Sheets that contain selenium compared by energy above the bulk and density of states near the Fermi level

We calculated the energy above the bulk and density of states near the Fermi level for 8 sheets that contain selenium with PBE+D3(BJ) in VASP, and the results are listed below.

```
crystal             form  energy above the bulk (J/m²)  DOS within 0.2 eV of the Fermi level (states/eV per atom)
HgSnTeSe        2 layers                         0.362                                                       0.16
HfSnSe2S2       2 layers                         0.380                                                       0.17
Hf3Te3Se2S  single layer                         0.446                                                       0.22
GeSe2           3 layers                         0.394                                                       0.27
TiSe2           3 layers                         0.604                                                       0.29
NbMo2Se3S3      2 layers                         0.629                                                       0.44
TaTeSe          3 layers                         0.643                                                       0.87
NiSe            2 layers                         0.868                                                       1.22
```

Of all the crystals in the table, NiSe has the highest energy above the bulk, 0.868 J/m², and HgSnTeSe has the lowest, 0.362 J/m². As a general tendency, the density of states near the Fermi level is higher where the energy above the bulk is higher. Here is one case that does not fit: the energy above the bulk is 0.446 J/m² for Hf3Te3Se2S and 0.394 J/m² for GeSe2, while the density of states near the Fermi level is 0.22 states/eV per atom for Hf3Te3Se2S and 0.27 states/eV per atom for GeSe2, so Hf3Te3Se2S has the lower density of states near the Fermi level of the two.